Values of density of states near the Fermi level and Fermi velocity for elemental crystals

Here 7 elemental crystals are listed with density of states near the Fermi level and Fermi velocity. These values were calculated in GPAW with r2SCAN. The structures used here come from an earlier relaxation with PBEsol.

| crystal | structure | DOS within 0.2 eV of the Fermi level (states/eV per atom) | mean Fermi velocity (×10⁵ m/s) |
|---|---|---|---|
| S | Pm-3m | 0.42 | 15.6 |
| Au | hcp | 0.28 | 14.0 |
| Ag | hcp | 0.27 | 13.8 |
| Si | I4_1/amd | 0.33 | 13.2 |
| Cu | hcp | 0.31 | 10.1 |
| Ga | Cmce | 0.18 | 8.2 |
| Nb | P6/mmm | 0.88 | 5.0 |

The Fermi velocity is highest for S (15.6 ×10⁵ m/s). It is lowest for Nb (5.0 ×10⁵ m/s). In this table the density of states near the Fermi level and the Fermi velocity show no clear relation.